## Electron affinity and band gap for a set of films that contain chlorine

The table below lists the electron affinity and band gap of 8 films that contain chlorine. All values were calculated with r2SCAN+rVV10 in VASP. The crystal structures used here had been relaxed beforehand with PBEsol.

```
crystal         crystal structure                     film  electron affinity (eV)  band gap (eV)
CsCl(110)               rock salt                    4.9 Å                   0.747          5.213
LiAgCl2(001)                    –  11 Å, Li at the surface                   2.932          2.570
NaAgCl2(001)                    –  11 Å, Na at the surface                   2.522          2.304
KAgCl2(001)                     –   11 Å, K at the surface                   1.063          2.074
Mg2PCl(11-20)               P-6m2                   11.2 Å                   3.131          1.988
Ca2SbCl(11-20)               P3m1                   11.4 Å                   2.619          1.514
AgCl(110)               rock salt                    9.6 Å                   4.307          1.321
In4N3Cl3(010)                  Cm                    7.6 Å                   5.206          0.450
```

Of all entries, CsCl(110) shows the largest band gap, at 5.213 eV, while In4N3Cl3(010) shows the smallest band gap, at 0.450 eV. In most cases, a larger band gap goes together with a smaller electron affinity. The trend does not hold for LiAgCl2(001) and KAgCl2(001). Although LiAgCl2(001) has the larger band gap of the two (2.570 eV against 2.074 eV), its electron affinity is larger than that of KAgCl2(001) (2.932 eV against 1.063 eV).